**Results for point defects in crystals that contain copper: density of states near the Fermi level, change in volume per atom and distance to the site's neighbours**

This table contains density of states near the Fermi level, change in volume per atom and distance to the site's neighbours of 9 point defects in crystals that contain copper. The values come from PBEsol calculations run in Quantum ESPRESSO 7.5.

| crystal | crystal structure | defect | DOS within 0.4 eV of the Fermi level (states/eV per atom) | change in volume (%) | mean distance to neighbours (Å) |
|---|---|---|---|---|---|
| MgCu2O3 | Pmmn | 16.7% N | 0.4 | -0.73 | 2.06 |
| ZnCuSe2 | R3m | 25% P | 0.5 | -3.88 | 2.30 |
| Cu2S | I4_1/amd | Cl-doped, cell of 24 atoms | 0.1 | 0.83 | 2.33 |
| Al2Cu | antifluorite | Fe-doped, cell of 24 atoms | 0.4 | -0.26 | 2.42 |
| Zn4Ni3Cu | I4/mmm | 16.7% Ag, +1.6% biaxial strain in the (001) plane | 0.4 | 3.21 | 2.63 |
| SrCu4As2 | R-3m | 25% Si | 0.3 | -0.40 | 2.70 |
| TiZnNiCu | P4mm | 25% Fe | 0.7 | -0.53 | 2.70 |
| Ti2AlCu | Cmmm | 12.5% Zr | 0.9 | 2.66 | 2.82 |
| MgZnCu | Imma | 25% Cd | 0.2 | -0.25 | 2.96 |

The highest density of states near the Fermi level in the table belongs to Ti2AlCu with 12.5% Zr (0.9 states/eV per atom), the lowest to Cl-doped Cu2S (0.1 states/eV per atom). In this table, density of states near the Fermi level and change in volume per atom appear unrelated.